Calculated values of maximum shift of a host atom and density of states near the Fermi level are reported here for 19 point defects in crystals that contain ruthenium. All calculations used PBEsol as implemented in VASP.

| crystal | crystal structure | defect | max. shift of a host atom (Å) | DOS within 0.4 eV of the Fermi level (states/eV per atom) |
|---|---|---|---|---|
| RuO2 | P4_2/mnm | N interstitial, cell of 25 atoms | 0.983 | 0.56 |
| RuBiO3 | R3c | O vacancy, cell of 29 atoms | 0.460 | 0.57 |
| Sr2NbRuO6 | I4/m | Sr vacancy, cell of 29 atoms | 0.262 | 0.31 |
| NiRuGe4 | R-3m | Ge-on-Ni antisite, cell of 24 atoms | 0.159 | 0.46 |
| AlRu | CsCl type | H interstitial, cell of 33 atoms | 0.111 | 0.68 |
| Al2CoRu | Heusler | Al-on-Co antisite, cell of 32 atoms | 0.110 | 0.33 |
| TaNbRu6 | P4/mmm | Ta vacancy, cell of 31 atoms | 0.103 | 1.19 |
| TaRuWMo | F-43m | Ru-on-Mo antisite, cell of 32 atoms | 0.099 | 0.78 |
| Al6CuRu5 | Cmmm | Ru vacancy (site 1 of 3), cell of 23 atoms | 0.092 | 0.50 |
| Al6CoNi2Ru3 | P-3m1 | Al vacancy (next to 6 Al, 3 Co, 1 Ni and 4 Ru), cell of 35 atoms | 0.089 | 0.37 |
| Al4NiRhRu2 | Pmm2 | Al vacancy (next to 6 Al, 2 Rh and 6 Ru), cell of 31 atoms | 0.065 | 0.52 |
| Al2NiRu | P4/mmm | Ru vacancy, cell of 31 atoms | 0.049 | 0.42 |
| Al2Ru | P4/mmm | Ru interstitial, cell of 25 atoms | 0.047 | 0.41 |
| RuSi | CsCl type | Si-on-Ru antisite, cell of 32 atoms | 0.045 | 0.26 |
| Al4CoNiRu2 | R-3m | Ni vacancy, cell of 31 atoms | 0.041 | 0.33 |
| Ru | fcc | Ru vacancy, cell of 26 atoms | 0.027 | 1.05 |
| IrRuO4 | Cmmm | Ru-on-Ir antisite, −1.5% biaxial strain in the (100) plane, cell of 24 atoms | 0.021 | 0.52 |
| AlGaRu2 | P4/mmm | Ru-on-Al antisite, cell of 32 atoms | 0.019 | 0.83 |
| RhRu | R-3m | Rh-on-Ru antisite, cell of 32 atoms | 0.009 | 1.08 |

Maximum shift of a host atom and density of states near the Fermi level show no consistent connection in these data. The N interstitial in RuO2 has the largest maximum shift of a host atom, at 0.983 Å. The Rh-on-Ru antisite in RhRu has the smallest, at 0.009 Å. Separating the 4 crystals that contain oxygen from the others gives mean maximum shifts of a host atom of 0.431 Å and 0.071 Å, respectively.